Data brief: minimum direct gaps of crystals of space group P-1

This brief covers 10 crystals of space group P-1. Their minimum direct gaps were calculated with HSE06@PBE, run in GPAW 26.7.0. The geometries used were relaxed with r2SCAN in advance. Mean atomic masses are given for reference and follow from the formulae.

| crystal | mean atomic mass (u) | minimum direct gap (eV) |
|---|---|---|
| LiHC2O2 | 11 | 4.72 |
| NaP3H2O9 | 17 | 7.82 |
| Zn2PHO5 | 27 | 5.46 |
| NbAlO4 | 31 | 4.86 |
| MgGe2O5 | 31 | 4.65 |
| Ga8GeSnO16 | 39 | 3.98 |
| SrGe2O5 | 39 | 4.27 |
| ZrHfSiGeO8 | 42 | 3.32 |
| BaGe2O5 | 45 | 4.03 |
| RbIn2AgBr8 | 89 | 1.96 |

Where the minimum direct gap is larger, the mean atomic mass is mostly lower. Zn2PHO5 and LiHC2O2 run against this: Zn2PHO5 has the larger minimum direct gap (5.46 eV against 4.72 eV), yet its mean atomic mass is higher, 27 u against 11 u. The 3 crystals that contain hydrogen have a mean minimum direct gap of 6.00 eV, against 3.87 eV for the others.